### Results for crystals that contain zinc: Debye temperature, Young's modulus and Poisson's ratio

Calculated values of Debye temperature, Young's modulus and Poisson's ratio follow for 8 crystals that contain zinc. Method: PET-MAD-S 1.6. Program: UPET 0.3.1. Mean atomic mass is not a calculated result. It follows from the formula.

| crystal | elastic Debye temperature (K) | Young's modulus (GPa) | mean atomic mass (u) | Poisson's ratio |
|---|---|---|---|---|
| Zn3Hg5Se4S4 (Cm) | 183.0 | 47.10 | 102.7 | 0.357 |
| HfZnCdPd (Pmmm) | 237.1 | 100.43 | 115.7 | 0.356 |
| LaZn (CsCl type) | 170.9 | 40.10 | 102.1 | 0.345 |
| Mg3Zn4Cd2Se9 (Cm) | 243.8 | 56.49 | 70.6 | 0.322 |
| Zn6Te5Se (Cm) | 230.4 | 62.94 | 92.4 | 0.284 |
| CaZn2BiP (Pmmm) | 254.7 | 71.90 | 82.2 | 0.277 |
| Zn2GaIn3Te8 (C2) | 184.9 | 44.88 | 111.8 | 0.236 |
| Li2ZnAl (F-43m) | 503.0 | 96.36 | 26.6 | 0.127 |

The tendency is for the Debye temperature to be higher in crystals whose Young's modulus is higher. Not every pair follows the tendency. HfZnCdPd has a higher Young's modulus than CaZn2BiP (100.43 GPa and 71.90 GPa), but its Debye temperature is lower (237.1 K and 254.7 K).